## Calculated band gaps of crystals that contain magnesium

The table below lists the band gaps of 9 crystals that contain magnesium, calculated with revPBE in FLEUR. Before these calculations, all structures were relaxed with PBEsol. The mean atomic mass follows from the chemical formula, so it does not depend on the calculations.

| crystal | structure | band gap (eV) | mean atomic mass (u) |
|---|---|---|---|
| MgO | rock salt | 4.83 | 20 |
| Mg3ZnO4 | R-3m | 3.42 | 25 |
| Mg3Zn2O5 | I4/mmm | 2.20 | 28 |
| Mg2HgTe2S | P3m1 | 0.81 | 89 |
| MgFePbH6 | F-43m | 0.75 | 33 |
| MgCuO2 | P-6m2 | 0.00 | 30 |
| MgAl | R-3m | 0.00 | 26 |
| BaCaY2Mg8 | P3m1 | 0.00 | 46 |
| MgB2 | P6/mmm | 0.00 | 15 |

The values in the table reveal no clear connection between band gap and mean atomic mass. A mean band gap of 2.61 eV is found for the 4 crystals that contain oxygen, compared with 0.31 eV for the rest.